**Computed band gap, volume per atom and density of crystals that contain oxygen**

The table contains 7 crystals that contain oxygen together with their band gap, volume per atom and density, which were calculated with WC in Quantum ESPRESSO 7.5.

```
crystal       structure  band gap (eV)  volume per atom (Å³)  density (g/cm³)
Sr4Se3O           Pm-3m          1.813                  27.2              4.6
Ca3SnO            Pm-3m          0.000                  21.8              3.9
TaNbAg2O6           R-3          1.400                  12.0              8.1
Sr2SnPbO6          I4/m          0.913                  14.0              7.1
SrO           rock salt          3.196                  16.8              5.1
Y2O3              P-3m1          4.130                  13.3              5.7
ZrSO       half-Heusler          1.089                  15.7              4.9
```

The highest density in the table was found for TaNbAg2O6, at 8.1 g/cm³, while the lowest density was that of Ca3SnO, at 3.9 g/cm³. I found that a larger volume per atom usually went together with a lower density. An exception to this was Sr4Se3O: its volume per atom (27.2 Å³) was larger than that of Ca3SnO (21.8 Å³), but its density (4.6 g/cm³) was higher than that of Ca3SnO (3.9 g/cm³). Sr4Se3O was the denser of the two despite its larger volume per atom. This was because its mean atomic mass, 75.4 u, was higher than that of Ca3SnO, 51.0 u.